### Calculated minimum direct gap and electron affinity for films that contain oxygen

For 13 films that contain oxygen we now have minimum direct gap and electron affinity, calculated at the TPSS level in VASP 6.6.1. They are all in the table. Structures come from an earlier relaxation with PBE.

```
crystal	crystal structure	film	minimum direct gap (eV)	electron affinity (eV)
MgSiO3(0001)	R-3	9.1 Å	4.4	0.889
Zr2HfO6(010)	–	8 Å, Hf at the surface	2.2	1.639
LiBiO3(11-20)	R-3c	5.5 Å	0.5	6.479
HfGeN2O(010)	Cc	12.5 Å	2.0	2.550
V2Cd2O7(110)	C2/m	16.6 Å	2.7	4.534
In2Ge2O7(110)	C2/m	16.0 Å	1.8	5.778
MgO(10-10)	wurtzite	8.6 Å	3.1	2.438
Al2O3(100)	C2/m	17.4 Å	4.6	2.516
SiO2(110)	C222_1	13.2 Å	1.8	4.751
Zr2TiO6(010)	–	8 Å, Ti at the surface	2.5	2.554
Zr2SnO6(010)	–	8 Å, Sn at the surface	1.9	4.031
LaNbO4(001)	I4_1/a	5.9 Å	4.3	2.548
CeO2(111)	fluorite	6.3 Å	1.9	4.367
```

- Of all crystals in the table, Al2O3(100) has the largest minimum direct gap (4.6 eV) and LiBiO3(11-20) the smallest minimum direct gap (0.5 eV).
- On the whole, crystals with a larger minimum direct gap have a smaller electron affinity, though not every pair follows this.
- V2Cd2O7(110) and HfGeN2O(010) don't fit this. The minimum direct gap of V2Cd2O7(110) is larger (2.7 eV vs. 2.0 eV), but its electron affinity of 4.534 eV is larger than the 2.550 eV of HfGeN2O(010).